This page lists the transverse speed of sound and Young's modulus of 7 crystals of space group Pmn2_1. I calculated all values with MACE-MPA-0 in MACE 0.3.16.

```
crystal   transverse speed of sound (km/s)  Young's modulus (GPa)
CdTeO4                                1.73                   43.4
ZnBi2O6                               2.35                  106.6
Zr2SiPb                               2.30                  109.9
TiNbO4                                3.90                  199.6
CoIrSiGe                              2.74                  204.6
Mn2SiB                                3.74                  221.0
Ru2SiGe                               3.51                  272.9
```

Sorting by Young's modulus puts the crystals roughly, but not exactly, in order of rising transverse speed of sound. One case against the trend: for Ru2SiGe the Young's modulus is 272.9 GPa and the transverse speed of sound is 3.51 km/s, for TiNbO4 the Young's modulus is 199.6 GPa and the transverse speed of sound is 3.90 km/s. The higher Young's modulus here comes with the lower transverse speed of sound. Transverse speed of sound ranges from 1.73 km/s for CdTeO4 up to 3.90 km/s for TiNbO4.